Crystals that contain silver: density, formation energy and mean nearest-neighbour distance

The table lists the density, formation energy and mean nearest-neighbour distance of 11 crystals that contain silver, calculated with revPBE in GPAW.

| crystal | density (g/cm³) | formation energy (eV/atom) | mean nearest-neighbour distance (Å) |
|---|---|---|---|
| AgW3 (Fm-3m) | 16.48 | 0.6895 | 2.7840 |
| Ag3Pt (Cu3Au type) | 12.32 | 0.0090 | 2.9132 |
| NiCu2Ag (F-43m) | 9.00 | 0.1672 | 2.6011 |
| AgPtMo6 (Pm-3) | 11.40 | 0.1359 | 2.5762 |
| Cu2AgSn (F-43m) | 8.68 | 0.1211 | 2.8010 |
| NaAgO (P4/mmm) | 4.75 | −0.6478 | 2.2150 |
| AlCu2Ag (F-43m) | 7.49 | −0.0595 | 2.6617 |
| ZrZnAgC2 (I-4m2) | 4.92 | 0.4093 | 2.1457 |
| TiCu2Ag (F-43m) | 7.84 | 0.0681 | 2.6900 |
| AgPt3 (Cu3Au type) | 17.77 | 0.0309 | 2.8397 |
| Ni2AgSn (F-43m) | 9.28 | 0.1149 | 2.7142 |

Ag3Pt and ZrZnAgC2 mark the two ends of the mean nearest-neighbour distance range, at 2.9132 Å and 2.1457 Å respectively. A higher density is, for most entries, accompanied by a larger mean nearest-neighbour distance. The trend does not hold for AgPtMo6 and Cu2AgSn. Although the density of AgPtMo6, 11.40 g/cm³, is higher than that of Cu2AgSn, 8.68 g/cm³, the mean nearest-neighbour distance of AgPtMo6 (2.5762 Å) is smaller than that of Cu2AgSn (2.8010 Å). It is usual for revPBE to overestimate volumes slightly, which makes the densities slightly too low.